For 10 crystals of space group Pmm2 I calculated the density, band gap and volume per atom with r2SCAN+rVV10, using the unnamed code. The results are in the table. Mean atomic mass is taken from the formula and is not an output of the runs.

```
crystal	mean atomic mass (u)	density (g/cm³)	band gap (eV)	volume per atom (Å³)
Ba5SrGaBiO2	108.5	5.8	0.000	30.90
HfTi2GeSe8	81.6	5.5	0.000	24.41
NbMoSe3S	76.3	6.1	0.000	20.78
HfNb2GeO8	47.1	7.3	0.000	10.65
TiTaMo2Te8	120.1	7.6	0.000	26.35
MgSn5O6	59.5	5.8	0.168	17.12
HfTi2GeS8	50.3	3.9	0.408	21.32
MgGe5O6	40.3	4.7	0.776	14.38
NbSn2BiO6	63.5	6.5	1.923	16.11
HfSi2GeO8	36.3	5.9	3.880	10.29
```

As a rule in this table, a higher mean atomic mass goes together with a larger volume per atom. NbSn2BiO6 and HfTi2GeS8 go against this. NbSn2BiO6 has the higher mean atomic mass of the two, 63.5 u compared with 50.3 u, but its volume per atom, 16.11 Å³, is smaller than the 21.32 Å³ of HfTi2GeS8.